Point defects in crystals that contain magnesium: maximum atomic spin moment and gap between filled and empty levels

Table entries give the maximum atomic spin moment and gap between filled and empty levels for 9 point defects in crystals that contain magnesium. These values come from PBE calculations carried out in CP2K 2026.2. The geometries used here come from an earlier relaxation with LDA.

| crystal | crystal structure | defect | max. spin moment of an atom (μB) | gap between filled and empty levels (eV) |
|---|---|---|---|---|
| Mg3Zn2O5 | C2/m | Cu-doped, cell of 30 atoms | 0.70 | 1.1 |
| MgGeN2 | Pna2_1 | C-doped, cell of 32 atoms | 0.76 | 0.8 |
| MgSiN2 | Pna2_1 | C-doped, cell of 32 atoms | 0.68 | 0.5 |
| Mg2SiGeN4 | Pc | N vacancy (site 4 of 4), cell of 31 atoms | 0.41 | 0.4 |
| Mg2NbAlO6 | R3 | Ge-doped, cell of 40 atoms | 0.26 | 0.2 |
| MgZnO2 | P-4m2 | Mg vacancy, cell of 31 atoms | 0.34 | 0.0 |
| Mg3ZnO4 | R-3m | Mg vacancy (site 1 of 2), cell of 31 atoms | 0.01 | 0.0 |
| Mg2TiGeO6 | R3 | Mg vacancy (site 1 of 2), cell of 39 atoms | 0.25 | 0.0 |
| Mg2SiGeO6 | R3 | Cu-doped, cell of 40 atoms | 0.65 | 0.0 |

Crystals with a larger maximum atomic spin moment tend to have a larger gap between filled and empty levels as well. Cu-doped Mg2SiGeO6 and Ge-doped Mg2NbAlO6 run against this tendency. Cu-doped Mg2SiGeO6 has the larger maximum atomic spin moment (0.65 μB against 0.26 μB), yet its gap between filled and empty levels is smaller (0.0 eV against 0.2 eV). Averaged over the 6 crystals that contain oxygen, the gap between filled and empty levels is 0.2 eV. The remaining crystals average 0.6 eV.